The calculations used MACE-MPA-0 as implemented in MACE. They were carried out for 11 crystals that contain ruthenium. The table gives the resulting transverse speed of sound, Young's modulus and Poisson's ratio.

| crystal | transverse speed of sound (km/s) | Young's modulus (GPa) | Poisson's ratio |
|---|---|---|---|
| CdAu2Ru2Ge (P-6m2) | 1.57 | 91.07 | 0.4027 |
| CoRuH3 (Cmcm) | 2.23 | 109.90 | 0.3919 |
| TiNbRu2 (Heusler) | 2.27 | 133.16 | 0.3901 |
| ScPdRu (Imma) | 2.32 | 119.86 | 0.3623 |
| Ta4Ru2N3 (C2/m) | 2.53 | 240.06 | 0.3299 |
| AlRu2Mo (Heusler) | 2.77 | 199.57 | 0.3775 |
| BaCaRu2O6 (P4/mmm) | 2.81 | 133.58 | 0.3673 |
| Co2NiRuSi8 (P4/mmm) | 2.98 | 125.40 | 0.3818 |
| Ce2AlRuO6 (P4/mmm) | 3.01 | 177.26 | 0.3500 |
| FeRu (CsCl type) | 3.06 | 245.39 | 0.3061 |
| Co2RhRu (R-3m) | 3.50 | 324.13 | 0.2658 |

The Poisson's ratio and the Young's modulus tend to move in opposite directions. This holds for most entries. An exception appears with TiNbRu2 and ScPdRu. With 0.3901, TiNbRu2 has the higher Poisson's ratio, while ScPdRu has 0.3623. The Young's modulus of TiNbRu2, 133.16 GPa, is higher than the 119.86 GPa of ScPdRu. No crystal in the table exceeds the Young's modulus of Co2RhRu, which is 324.13 GPa. None falls below that of CdAu2Ru2Ge, which is 91.07 GPa.